For this table I ran the unnamed code with r2SCAN+D3(BJ)-ATM on 8 fluorine-doped crystals and took their change in volume per atom, substitution energy and distance to the site's neighbours from the output.

```
crystal   crystal structure                                                            defect  change in volume (%)  substitution energy (eV)  mean distance to neighbours (Å)
AcH2               fluorite                                         F-doped, cell of 48 atoms                 0.239                    −4.857                            2.588
KClO3                P2_1/m                                         F-doped, cell of 40 atoms                 0.410                     3.653                            2.020
ThO2                 I4/mmm  F-doped, −2% biaxial strain in the (001) plane, cell of 24 atoms                 0.501                     1.716                            2.467
LiNbO2             P6_3/mmc                                         F-doped, cell of 32 atoms                 0.884                     1.944                            2.207
NbO                   Pm-3m                                         F-doped, cell of 24 atoms                 1.010                     1.801                            2.212
Si3GeO8                Cmmm                                         F-doped, cell of 48 atoms                 1.807                     3.427                            1.952
MgSb2O6            P4_2/mnm                                         F-doped, cell of 36 atoms                 2.196                     0.434                            2.151
InGaZnO4                R3m                                         F-doped, cell of 28 atoms                 2.201                     0.375                            2.278
```

There is a loose tendency for crystals with a higher substitution energy to have a smaller distance to the site's neighbours. F-doped NbO and F-doped MgSb2O6 don't fit the trend. Although F-doped NbO has the higher substitution energy (1.801 eV versus 0.434 eV), its distance to the site's neighbours is larger: 2.212 Å against 2.151 Å. The distance to the site's neighbours ranges from 1.952 Å for F-doped Si3GeO8 up to 2.588 Å for F-doped AcH2.

The defect energies assume neutral defects and atoms exchanged with the pure elements.